This table holds the band gaps of 9 crystals of space group P-4m2 that contain sulfur, calculated with PBE in GPAW. The geometries come from an earlier relaxation with PBEsol. I did not calculate the mean atomic mass. It is fixed by the formula of each crystal.

\begin{tabular}{lrr}
\hline
crystal & band gap (eV) & mean atomic mass (u) \\
\hline
Mg2SeS & 2.86 & 40 \\
Zn2SeS & 1.67 & 60 \\
CdZnS2 & 1.53 & 60 \\
ZrHfS4 & 0.79 & 66 \\
HfTiS4 & 0.27 & 59 \\
MoSnS4 & 0.00 & 57 \\
HfSnS4 & 0.00 & 71 \\
HfVS4 & 0.00 & 60 \\
ZrSnS4 & 0.00 & 56 \\
\hline
\end{tabular}

In this set, knowing the band gap of a crystal tells me little about its mean atomic mass. Averaged over the 3 crystals that contain tin, the band gap is 0.00 eV. For the rest it is 1.19 eV.